Crystals of space group C2/m that contain tin: density of states near the Fermi level and volume per atom

This memo covers 6 crystals of space group C2/m that contain tin. For each, density of states near the Fermi level and volume per atom were calculated with PBE, using GPAW 26.7.0.

| crystal | DOS within 0.2 eV of the Fermi level (states/eV per atom) | volume per atom (Å³) |
|---|---|---|
| Ga2Ni3Sn2 | 0.336 | 16.687 |
| In2Cu3Sn2 | 0.398 | 20.078 |
| In2Ag3Sn2 | 0.346 | 22.685 |
| In2Au3Sn2 | 0.453 | 24.178 |
| In4Sn | 0.456 | 27.221 |
| In3Sn2 | 0.483 | 27.438 |

In most cases, a larger volume per atom goes with a higher density of states near the Fermi level. Compare In2Ag3Sn2 and In2Cu3Sn2. Volume per atom: 22.685 Å³ and 20.078 Å³. Density of states near the Fermi level: 0.346 states/eV per atom and 0.398 states/eV per atom. So In2Ag3Sn2 has the larger volume per atom but the lower density of states near the Fermi level.